Sheets that contain aluminium compared by band gap and mean nearest-neighbour distance

Values of band gap and mean nearest-neighbour distance were computed with PBE in VASP 6.6.1 for 13 sheets that contain aluminium. They are listed below.

```
crystal      band gap (eV)  mean nearest-neighbour distance (Å)
Al2SeS2               0.56                                2.283
LiAlCl4               4.60                                2.354
AlCuPBr               0.00                                2.355
AlGaCdS4              0.00                                2.386
Al5InSe4S2            1.98                                2.420
Al3GaIn2Se6           2.12                                2.486
AlGa4InSe6            1.77                                2.488
LiAlBr4               3.19                                2.538
Al2TeSe               1.68                                2.571
AlIn5Se6              1.51                                2.601
LiAlI4                1.68                                2.794
AlSbTe2Se             0.60                                2.844
MnAlBiTe4             0.00                                2.886
```

Comparing the band gap with the mean nearest-neighbour distance for these crystals gives no clear relation.